For 11 point defects in crystals that contain silver, the maximum shift of a host atom and maximum gap near the Fermi level below were calculated with r2SCAN in VASP 6.6.1.

```
crystal       crystal structure                                                      defect  max. shift of a host atom (Å)  max. gap near the Fermi level (eV)
InAgSe2                   I-42d                           In interstitial, cell of 33 atoms                           1.78                                 0.5
AgBr                  rock salt                                Br vacancy, cell of 31 atoms                           0.83                                 1.6
Ta8Ag2O21                  C2/m                   O vacancy (site 1 of 8), cell of 30 atoms                           0.65                                 1.3
Ag5HgSbO6                 P-31c           Sb-on-Ag antisite (3-fold site), cell of 26 atoms                           0.60                                 0.5
AgCNO                       R3m                            H interstitial, cell of 33 atoms                           0.35                                 1.4
BaAg2SnSe4                 I222                                Ba vacancy, cell of 31 atoms                           0.29                                 0.6
Cu3AgO2                    R-3m                                Ag vacancy, cell of 23 atoms                           0.20                                 1.0
AlGaAg2Se4                  I-4                         Ag-on-Al antisite, cell of 32 atoms                           0.17                                 1.1
Na4Ag4Te2SeS               I4mm  Na vacancy (next to 4 Ag, 1 Se and 4 Te), cell of 23 atoms                           0.10                                 0.7
BaAgAs                 P6_3/mmc                                Ag vacancy, cell of 23 atoms                           0.09                                 0.4
AgCl                  rock salt                                Ag vacancy, cell of 31 atoms                           0.08                                 1.6
```

Maximum shift of a host atom and maximum gap near the Fermi level show no clear relation in this table.